**Density and formation energy across crystals that contain ruthenium**

Below are 12 crystals that contain ruthenium with their density and formation energy, each calculated with r2SCAN using the unnamed plane-wave code.

| crystal | structure | density (g/cm³) | formation energy (eV/atom) |
|---|---|---|---|
| PtRu2 | P-62m | 15.618 | 0.0660 |
| Ta2Ru | I4/mmm | 15.563 | −0.3307 |
| NiRu11 | Pmm2 | 12.185 | 0.0370 |
| ThRu2Ge2 | I4/mmm | 10.555 | −0.7466 |
| AlGaRu2 | Heusler | 9.283 | −0.5206 |
| Al12Ni2Rh6Ir3Ru | Fmm2 | 9.209 | −1.0211 |
| Al6PtRu5 | C2/m | 8.944 | −0.8381 |
| TiRu2Si | Heusler | 8.725 | −0.9741 |
| Ru2SnPbO6 | P4/mmm | 8.412 | −1.0189 |
| RuPbBi2O6 | Pmm2 | 8.306 | −0.9622 |
| Ti2RuMoN2 | Imm2 | 7.663 | −0.8677 |
| ZrRuSi | P2_1/m | 7.580 | −0.9375 |

PtRu2 has the highest density in the table (15.618 g/cm³), and ZrRuSi has the lowest (7.580 g/cm³). Formation energy and density mostly rise together here. Ti2RuMoN2 runs against this: its formation energy is higher than that of Al12Ni2Rh6Ir3Ru (−0.8677 eV/atom against −1.0211 eV/atom), but its density is lower (7.663 g/cm³ against 9.209 g/cm³). ZrRuSi and Ru2SnPbO6 also deviate. The formation energy of ZrRuSi is higher (−0.9375 eV/atom against −1.0189 eV/atom), but its density, 7.580 g/cm³, is lower than the 8.412 g/cm³ of Ru2SnPbO6.